For 13 crystals of space group R3m, I ran LAK calculations in VASP and collected the minimum direct gaps in the table below. Before these calculations, the structures had been relaxed with HSE06. The mean atomic mass is given by the composition, so it does not come out of the calculations.

```
crystal,minimum direct gap (eV),mean atomic mass (u)
AlBN2,5.042,16.5
ZnS,3.142,48.7
ZnAl4As4Se,2.547,55.2
ZnAlAsSe,2.456,61.6
AlCdAsSe,2.038,73.3
Al4HgAs4Se,1.859,68.7
ZnAlSbTe,1.849,85.4
ZnCd4Te4Se,1.062,110.4
SnPb4TeSe4,0.785,139.1
BeHg2PbTe4,0.569,141.0
Cd4HgTe4Se,0.494,124.0
ZnHg2PbTe4,0.477,148.0
MgHg2PbTe4,0.437,142.9
```

There is a tendency for the mean atomic mass to be lower where the minimum direct gap is larger. Compare AlCdAsSe with Al4HgAs4Se: at 2.038 eV against 1.859 eV, the minimum direct gap of AlCdAsSe is larger, while its mean atomic mass of 73.3 u is higher than the 68.7 u of Al4HgAs4Se. For the 7 crystals that contain tellurium, the mean minimum direct gap comes to 0.810 eV, compared with 2.847 eV for all other entries. MgHg2PbTe4 sits at the low end with a minimum direct gap of 0.437 eV, and AlBN2 at the high end with 5.042 eV.